Calculated values: density of states near the Fermi level, density, Fermi velocity and formation energy of crystals of space group P-6m2 that contain tin

Calculation setup: LDA, code VASP. The table gives density of states near the Fermi level, density, Fermi velocity and formation energy for 10 crystals of space group P-6m2 that contain tin.

```
crystal  DOS within 0.2 eV of the Fermi level (states/eV per atom)  density (g/cm³)  mean Fermi velocity (×10⁵ m/s)  formation energy (eV/atom)
Ti2SiSn                                                      0.823             6.01                            3.90                     -0.4071
AlAu2Sn                                                      0.273            11.27                           11.20                     -0.2814
InAu2Sn                                                      0.300            12.11                           10.64                     -0.2494
Au2PdSn                                                      0.471            13.00                            6.96                     -0.0089
Cu2AuSn                                                      0.413            11.00                            9.77                      0.0814
Cu2PdSn                                                      0.445             9.18                            7.67                      0.0844
Au3Sn                                                        0.314            15.99                           11.35                      0.0858
Ag3Sn                                                        0.266            10.12                           12.34                      0.0978
SnPbSb2                                                      0.259             6.78                            6.78                      0.1210
NiCu2Sn                                                      0.571             8.45                            5.90                      0.2991
```

Of all entries, NiCu2Sn has the highest formation energy, at 0.2991 eV/atom. Ti2SiSn has the lowest, at -0.4071 eV/atom. Sorted by formation energy, the density of states near the Fermi level values are scattered without a clear pattern. Splitting the table, the 3 crystals that contain copper average 0.1550 eV/atom in formation energy, against -0.0917 eV/atom for all others.